### Mean nearest-neighbour distance, formation energy and band gap of crystals of space group I-4

The table lists the mean nearest-neighbour distance, formation energy and band gap of 10 crystals of space group I-4, calculated with WC in SIESTA.

| crystal | mean nearest-neighbour distance (Å) | formation energy (eV/atom) | band gap (eV) |
|---|---|---|---|
| Zr2TiSiO8 | 1.8232 | -3.328 | 3.066 |
| Zr2SiGeO8 | 1.8013 | -2.928 | 3.898 |
| ZrTi2SnO8 | 1.9013 | -2.850 | 2.123 |
| La8Sn5Pb | 3.2294 | -0.759 | 0.000 |
| ZnCu2SiS4 | 2.2128 | -0.663 | 1.799 |
| La8SnPb5 | 3.2456 | -0.652 | 0.000 |
| InTlAg2S4 | 2.5134 | -0.336 | 0.000 |
| Zn2SiSnAs4 | 2.4365 | -0.114 | 0.459 |
| Cd2GeSnAs4 | 2.5379 | -0.060 | 0.000 |
| Zn2SiSnBi4 | 2.7450 | 0.253 | 0.000 |

The mean nearest-neighbour distance ranges from 1.8013 Å for Zr2SiGeO8 to 3.2456 Å for La8SnPb5. Crystals with a larger band gap mostly have a smaller mean nearest-neighbour distance.